Crystals that contain indium and their maximum zone-centre phonon frequency without LO shift and volume per atom

In this section we compare 10 crystals that contain indium. With PBEsol in the unnamed code, we calculate their maximum zone-centre phonon frequency without LO shift and volume per atom, which the table lists. We do not calculate the mean atomic mass. We take it from the formula of each crystal.

| crystal | max. phonon at Γ, no LO shift (cm⁻¹) | mean atomic mass (u) | volume per atom (Å³) |
|---|---|---|---|
| InB2N3 (P3m1) | 1245.8 | 30 | 8.65 |
| Al3In2N5 (Immm) | 716.7 | 38 | 10.16 |
| LaSc3InN5 (Imm2) | 570.7 | 46 | 12.91 |
| Ba2TaInO6 (Fm-3m) | 812.3 | 67 | 14.14 |
| InAgO2 (R-3m) | 600.5 | 64 | 14.63 |
| InCo4Sn2Sb (I4/mmm) | 238.5 | 89 | 16.64 |
| Al2InP2N (P3m1) | 526.2 | 41 | 18.46 |
| Ba3In2Cl2O5 (I4/mmm) | 692.2 | 66 | 18.51 |
| Al3InAsP3 (Pmm2) | 438.4 | 45 | 22.18 |
| InP (wurtzite) | 326.7 | 73 | 25.38 |

As a rule, the table shows a lower maximum zone-centre phonon frequency without LO shift for crystals whose volume per atom is larger. The trend breaks for Ba3In2Cl2O5 and LaSc3InN5. Although the volume per atom of Ba3In2Cl2O5 is larger (18.51 Å³, compared with 12.91 Å³ for LaSc3InN5), the maximum zone-centre phonon frequency without LO shift of Ba3In2Cl2O5 is higher (692.2 cm⁻¹, compared with 570.7 cm⁻¹). InB2N3 has the highest maximum zone-centre phonon frequency without LO shift in the table (1245.8 cm⁻¹), and InCo4Sn2Sb has the lowest maximum zone-centre phonon frequency without LO shift (238.5 cm⁻¹).